We report the longitudinal speed of sound and minimum optical phonon frequency of 6 crystals that contain aluminium. The values were obtained from GFN1-xTB calculations in tblite 0.8.0.

| crystal | structure | longitudinal speed of sound (km/s) | min. optical phonon at Γ (cm⁻¹) |
|---|---|---|---|
| AlGa7As6P2 | R3 | 4.593 | 58.10 |
| Al2Ga5As6P | R3m | 4.527 | 28.99 |
| Al3Ga2InP6 | Cm | 6.056 | 66.85 |
| Al2GaAs2P | Cm | 5.335 | 66.11 |
| AlGa3SbP3 | Amm2 | 5.285 | 34.22 |
| AlGa2As3 | I-4m2 | 4.571 | 58.20 |

The highest longitudinal speed of sound in the table belongs to Al3Ga2InP6, at 6.056 km/s, and the lowest longitudinal speed of sound to Al2Ga5As6P, at 4.527 km/s. There is a tendency for the longitudinal speed of sound to be higher where the minimum optical phonon frequency is higher. A departure from this pattern appears for AlGa2As3 and AlGa3SbP3. The minimum optical phonon frequency is higher for AlGa2As3 (58.20 cm⁻¹) than for AlGa3SbP3 (34.22 cm⁻¹), yet the longitudinal speed of sound is lower for AlGa2As3 (4.571 km/s) than for AlGa3SbP3 (5.285 km/s). Calculations such as these cannot show whether every crystal in the set can be made. Some are known only on paper.